**Calculated elastic constant C13, Young's modulus, elastic constant C33 and longitudinal speed of sound of crystals that contain oxygen**

Using VASP 6.6.1 with PBE, I obtained elastic constant C13, Young's modulus, elastic constant C33 and longitudinal speed of sound for 16 crystals that contain oxygen. These are listed in the table.

| crystal | C13 (GPa) | Young's modulus (GPa) | C33 (GPa) | longitudinal speed of sound (km/s) |
|---|---|---|---|---|
| CsAu3O2 (P-3m1) | 4.8 | 6 | 10 | 1.29 |
| GaAgO2 (P3m1) | 62.7 | 56 | 182 | 4.29 |
| KBiO3 (R-3) | 21.1 | 60 | 64 | 3.88 |
| TiSnPb2O6 (P4mm) | 53.3 | 78 | 52 | 3.80 |
| Rb2Sn2O5 (P4/mmm) | 30.1 | 91 | 94 | 4.73 |
| ScInO3 (P6_3/mmc) | 84.0 | 155 | 236 | 6.63 |
| Ti2GaCuO6 (R3) | 95.8 | 156 | 246 | 6.90 |
| ScAlIn2O6 (P-6m2) | 104.6 | 180 | 261 | 6.89 |
| Mg2ZrHfO6 (P4/mmm) | 74.2 | 190 | 342 | 7.19 |
| Ba2ZrTiO6 (P4mm) | 78.7 | 210 | 187 | 6.45 |
| Sc3AlO6 (R3) | 107.5 | 227 | 258 | 8.78 |
| Ba2TiSnO6 (P4/mmm) | 89.8 | 236 | 265 | 6.52 |
| Li2NbSbO6 (R-3) | 100.0 | 240 | 257 | 7.42 |
| Ba2ZrHfO6 (P4/mmm) | 80.6 | 241 | 302 | 6.31 |
| Mg4ZnO5 (I4/m) | 101.9 | 257 | 262 | 8.43 |
| Li2TaAsO6 (P4/m) | 61.8 | 278 | 432 | 7.39 |

Of all the crystals, Sc3AlO6 has the highest elastic constant C13, at 107.5 GPa, and CsAu3O2 has the lowest, at 4.8 GPa. As a rule, the elastic constant C13 is higher where the longitudinal speed of sound is higher, though not in every case. This does not hold for Li2TaAsO6 and Ba2TiSnO6. Although Li2TaAsO6 has the higher longitudinal speed of sound (7.39 km/s against 6.52 km/s), its elastic constant C13 of 61.8 GPa is lower than that of Ba2TiSnO6, 89.8 GPa.